The values in the table are computed ones: the density and net spin moment per atom of 8 crystals that contain cobalt, from OFR2 runs in VASP.

| crystal | structure | density (g/cm³) | net moment per atom (μB) |
|---|---|---|---|
| Co7Pt | Fm-3m | 11.3 | 1.51 |
| CoPt | P4/mmm | 16.2 | 1.12 |
| CoPt7 | Fm-3m | 20.1 | 0.45 |
| MnFe2Co | P4/mmm | 8.5 | 1.94 |
| MnCo2Sn | Heusler | 9.4 | 1.26 |
| FeCo | CsCl type | 8.6 | 2.28 |
| MnCo2Pb | Heusler | 11.6 | 1.29 |
| MnInCo2 | Heusler | 9.3 | 1.12 |

The highest density belongs to CoPt7 (20.1 g/cm³), the lowest density to MnFe2Co (8.5 g/cm³). If you compare two crystals from the table, the one with the larger net spin moment per atom usually has the lower density.

Compare MnCo2Pb with MnInCo2. Although MnCo2Pb has a larger net spin moment per atom (1.29 μB versus 1.12 μB), its density is higher (11.6 g/cm³ versus 9.3 g/cm³). If we split the table into the 3 crystals that contain platinum and the rest, the mean density comes out at 15.9 g/cm³ and 9.5 g/cm³ respectively.